# Calculated maximum gap near the Fermi level and maximum atomic spin moment for point defects in crystals that contain oxygen

Calculated maximum gap near the Fermi level and maximum atomic spin moment are given for 12 point defects in crystals that contain oxygen. The calculations were done with PBEsol+D3(BJ) in SIESTA. For the structures, an earlier relaxation with PBE was used.

```
crystal     crystal structure                                                                defect  max. gap near the Fermi level (eV)  max. spin moment of an atom (μB)
Li4SiO4                   P-1                                             N-doped, cell of 36 atoms                                3.44                             0.651
AlGaO3                   C2/m                                                               16.7% N                                1.87                             0.568
Al2O3                    C2/m                            Al vacancy (6-fold site), cell of 29 atoms                                4.46                             0.523
MgZn3O4                    Pm                            Zn vacancy (site 1 of 3), cell of 31 atoms                                1.55                             0.317
SiO2                       C2                                            Ga-doped, cell of 24 atoms                                5.48                             0.230
MgZnGe2O6                  R3                                          Mg vacancy, cell of 39 atoms                                2.61                             0.202
Al2Ga2SiO8                 Cm                                            Zn-doped, cell of 26 atoms                                2.89                             0.195
LaLuSO2                  P3m1  Sr-doped, +1.5% biaxial strain in the (0001) plane, cell of 35 atoms                                2.61                             0.178
Si2SnO6                    C2                                            Ga-doped, cell of 36 atoms                                3.09                             0.147
NaCNO                     R3m                                          Na vacancy, cell of 31 atoms                                4.60                             0.121
Rb3AuO2                  R-3c                                          Rb vacancy, cell of 23 atoms                                1.89                             0.103
RbClO3                    R3m                                          Rb vacancy, cell of 34 atoms                                5.25                             0.048
```

For these crystals, the maximum gap near the Fermi level cannot be told from the maximum atomic spin moment. No clear relation is found.